We calculated the work function and density of states near the Fermi level of 18 films that contain zirconium with LDA, using CP2K 2026.2. The results are collected in the table. The structures used here had been relaxed beforehand with r2SCAN.

| crystal | crystal structure | film | work function (eV) | DOS within 0.2 eV of the Fermi level (states/eV per atom) |
|---|---|---|---|---|
| ZrTiN2(11-20) | P-6m2 | 6.1 Å | 3.69 | 0.540 |
| ZrTi2N3(001) | Immm | 9.2 Å | 3.74 | 0.367 |
| ZrVC2(11-20) | R-3m | 6.2 Å | 3.76 | 0.437 |
| Zr6ZnSb2(10-10) | P-62m | 6.6 Å | 3.99 | 1.452 |
| ZrTi2CN2(110) | I4mm | 4.4 Å | 3.15 | 0.478 |
| ZrS(10-10) | NiAs type | 11.6 Å | 4.09 | 0.533 |
| Zr2Cu(001) | I4/mmm | 11.0 Å | 4.28 | 1.640 |
| ZrNi(010) | Cmcm | 19.7 Å | 3.85 | 0.839 |
| Zr6GeBi2(10-10) | P-62m | 19.8 Å | 4.05 | 0.687 |
| ZrFe6Ge4(0001) | R-3m | 13.1 Å | 4.91 | 0.874 |
| ZrB2(11-20) | P6/mmm | 4.7 Å | 4.33 | 0.389 |
| ZrTiC2(11-20) | R-3m | 8.0 Å | 4.00 | 0.438 |
| ZrO(10-11) | P-62m | 5.2 Å | 3.51 | 0.629 |
| ZrAl3(100) | I4/mmm | 10.0 Å | 4.45 | 0.418 |
| Zr2Fe(101) | I4/mcm | 8.3 Å | 3.95 | 1.276 |
| ZrC(001) | rock salt | 14.0 Å | 4.48 | 0.164 |
| Zr2Ni(101) | I4/mcm | 8.0 Å | 3.78 | 1.258 |
| ZrAg(110) | P4/nmm | 4.9 Å | 4.35 | 1.129 |

In this table, the density of states near the Fermi level and the work function showed no clear relation to each other.